# Surface energy and mean nearest-neighbour distance of films that contain tantalum

Below are calculated values of the surface energy and mean nearest-neighbour distance for 18 films that contain tantalum, obtained with MACE-MPA-0 in MACE.

```
crystal            crystal structure    film  surface energy (J/m²)  mean nearest-neighbour distance (Å)
YTaO4(010)                    P2_1/c   9.9 Å                    0.9                                 1.97
Ti2TaAl3(110)                   Pmmm   6.9 Å                    1.7                                 2.76
TaW(010)                        Imma   9.1 Å                    2.9                                 2.74
HfTaC2(11-20)                   R-3m   6.4 Å                    3.0                                 2.12
ZrTaCN(11-20)                   P3m1   4.7 Å                    2.6                                 2.11
TaVC(11-20)                     P3m1   7.6 Å                    3.0                                 2.05
TaNb5N6(10-10)                 P-62m   8.9 Å                    2.4                                 2.15
Ta2O5(010)                      Pmmn  13.0 Å                    0.7                                 1.94
Ta2ZnO6(100)                P4_2/mnm   9.5 Å                    0.8                                 1.93
Ta4V(010)                       Fmmm   4.6 Å                    2.2                                 2.71
TiTa(010)                       Cmmm  18.6 Å                    1.8                                 2.78
Ta2C(10-10)                CdI2 type   5.4 Å                    3.1                                 2.12
TaWSi4(100)                     C2/m  12.0 Å                    2.0                                 2.59
TaNbSb2(100)                    Imm2   7.3 Å                    1.4                                 2.81
TaO2(110)                   I4_1/amd   4.3 Å                    1.7                                 1.94
TaNbAsP(010)                      Pc   4.8 Å                    1.5                                 2.51
HfTaSi2(11-20)                  R-3m   7.3 Å                    1.7                                 2.53
TaNbAl2Fe4(11-20)               R-3m   6.3 Å                    2.2                                 2.51
```

The surface energy does not follow the mean nearest-neighbour distance in any evident way here.